Crystals of four elements: calculated density, volume per atom and density of states near the Fermi level

For 8 crystals of four elements, the density, volume per atom and density of states near the Fermi level given below were obtained from vdW-DF-cx calculations performed with SIESTA 5.4.2. The mean atomic mass was obtained from the formula and not from the calculations.

```
crystal     structure  density (g/cm³)  mean atomic mass (u)  volume per atom (Å³)  DOS within 0.2 eV of the Fermi level (states/eV per atom)
Mg2TiGeSe6         R3             4.64                  64.3                 23.03                                                       0.17
Na2ReMoO6         R-3             6.10                  42.4                 11.54                                                       0.27
WSnSe2S2        P-6m2             6.87                  87.4                 21.14                                                       0.33
CuAgPdSn           Pm            10.10                  99.1                 16.31                                                       0.36
TiPtTe2S2        P2/m             7.05                  93.7                 22.06                                                       0.41
HfTi2MoSi4       Pmm2             6.48                  60.3                 15.45                                                       0.48
NiAgPdSn         Amm2            10.27                  97.9                 15.84                                                       0.49
AlAsPN          P-6m2             3.64                  36.7                 16.76                                                       0.70
```

We find no systematic dependence of the volume per atom on the density of states near the Fermi level among these crystals. Averaged over the 3 crystals that contain titanium, the volume per atom is 20.18 Å³, and over the others 16.32 Å³. The volume per atom ranges from 11.54 Å³ for Na2ReMoO6 to 23.03 Å³ for Mg2TiGeSe6.

The present calculations give no indication of whether every crystal considered can be synthesised. Some exist only as hypothetical structures.